Here are the product of resistivity and mean free path, density and volume per atom I calculated for 8 crystals of two elements, using LAK as implemented in VASP.

\begin{tabular}{lrrr}
\hline
crystal & resistivity × mean free path (×10⁻¹⁶ Ω m²) & density (g/cm³) & volume per atom (Å³) \\
\hline
TiH2 (fluorite) & 11.3 & 3.8 & 7.318 \\
TiH2 (I4/mmm) & 16.8 & 3.8 & 7.286 \\
AlCo (CsCl type) & 23.0 & 6.2 & 11.546 \\
VMo (CsCl type) & 6.5 & 8.2 & 14.941 \\
RuSi (CsCl type) & 16.6 & 8.5 & 12.576 \\
OsSi (CsCl type) & 16.3 & 14.2 & 12.781 \\
PtRu (WC type) & 5.6 & 16.3 & 15.059 \\
IrRu (WC type) & 5.1 & 17.0 & 14.331 \\
\hline
\end{tabular}

The product of resistivity and mean free path tends to move opposite to the volume per atom, in the sense that crystals whose volume per atom is larger mostly have a smaller product of resistivity and mean free path. An example that does not follow the pattern is RuSi, whose volume per atom of 12.576 Å³ exceeds the 7.318 Å³ of TiH2 (fluorite), while the product of resistivity and mean free path of RuSi (16.6 ×10⁻¹⁶ Ω m²) is larger than that of TiH2 (fluorite) (11.3 ×10⁻¹⁶ Ω m²). If you separate out the 3 crystals that contain ruthenium, their mean product of resistivity and mean free path is 9.1 ×10⁻¹⁶ Ω m², against 14.8 ×10⁻¹⁶ Ω m² for the remaining ones. Of all the crystals in the table, AlCo has the largest product of resistivity and mean free path, at 23.0 ×10⁻¹⁶ Ω m², while IrRu has the smallest, at 5.1 ×10⁻¹⁶ Ω m².